# Table of mean nearest-neighbour distance and minimum direct gap for crystals that contain antimony

Below you'll find 6 crystals that contain antimony with their mean nearest-neighbour distance and minimum direct gap. These are calculated values. The method was LDA, run in CP2K.

| crystal | structure | mean nearest-neighbour distance (Å) | minimum direct gap (eV) |
|---|---|---|---|
| Al2Ga3Sb5 | R3m | 2.627 | 0.37 |
| Al2GaSb3 | P3m1 | 2.632 | 0.61 |
| Al3GaSb4 | I-42m | 2.633 | 1.04 |
| KAg2SbTe4 | I-42m | 2.827 | 0.35 |
| BiSbTe2S | R3m | 2.949 | 0.24 |
| GeBiSbTe4 | R-3m | 2.988 | 0.25 |

For mean nearest-neighbour distance, GeBiSbTe4 is at the top with 2.988 Å. Al2Ga3Sb5 is at the bottom with 2.627 Å. Minimum direct gap and mean nearest-neighbour distance mostly move in opposite directions. Where the minimum direct gap is larger, the mean nearest-neighbour distance is usually smaller. Compare Al3GaSb4 with Al2Ga3Sb5. Al3GaSb4 has the larger minimum direct gap of the two, 1.04 eV against 0.37 eV. Its mean nearest-neighbour distance is still larger, 2.633 Å against 2.627 Å.